The table lists the band gaps of 7 crystals that contain cadmium, calculated with WC in Elk 10.4.9. All calculations used structures relaxed beforehand with PBE. The mean atomic mass is taken from the formulas. It is not an output of the calculations.

| crystal | band gap (eV) | mean atomic mass (u) |
|---|---|---|
| MgCdS2 (P3m1) | 1.8 | 50 |
| Mg2ZnCdSe4 (P-42m) | 1.4 | 68 |
| MgZn2CdSe4 (P-42m) | 1.1 | 73 |
| TiCd (P4/nmm) | 0.0 | 80 |
| ZrCd (P4/nmm) | 0.0 | 102 |
| Cd2TeSe (P-4m2) | 0.3 | 108 |
| BaCd2Sb2 (P-3m1) | 0.0 | 121 |

The mean band gap is 1.4 eV among the 3 crystals that contain magnesium and 0.1 eV among the rest. A higher mean atomic mass mostly goes with a smaller band gap, though not in every case. The trend does not hold for Cd2TeSe and TiCd, among others: Cd2TeSe has the higher mean atomic mass of the two (108 u against 80 u) but a larger band gap (0.3 eV against 0.0 eV).